# Films with (010) faces that contain silicon: mean nearest-neighbour distance and surface energy

The table below gives the mean nearest-neighbour distance and surface energy of 13 films with (010) faces that contain silicon, calculated with PET-OMat-S in UPET 0.3.1.

```
crystal	crystal structure	film	mean nearest-neighbour distance (Å)	surface energy (J/m²)
TiPtSi2(010)	Pmc2_1	19.9 Å	2.49	1.5
ZrTiSi4(010)	P-1	5.0 Å	2.49	1.5
LaPt2SiGe(010)	Pmm2	10.8 Å	2.60	0.9
Ti2VSi3(010)	Amm2	7.5 Å	2.52	2.0
ZnSiAsP(010)	Cc	3.9 Å	2.27	0.6
SiGeN2O(010)	Cm	4.5 Å	1.69	2.0
Pt2SiGe(010)	Pmc2_1	12.2 Å	2.42	1.5
HfVSi4(010)	Amm2	3.6 Å	2.47	1.8
ZrRuSi2(010)	Pmc2_1	21.2 Å	2.51	2.1
NiPt5Si3(010)	Amm2	22.5 Å	2.40	1.4
Si3Sn2C(010)	Imm2	11.8 Å	2.25	1.0
Pd2SiGe(010)	Pmc2_1	6.2 Å	2.45	1.3
Ge2SiN4(010)	P2_1/m	4.5 Å	1.74	2.2
```

Judged from this table, mean nearest-neighbour distance and surface energy are not related in any obvious manner. The surface energy ranges from 0.6 J/m² for ZnSiAsP(010) to 2.2 J/m² for Ge2SiN4(010).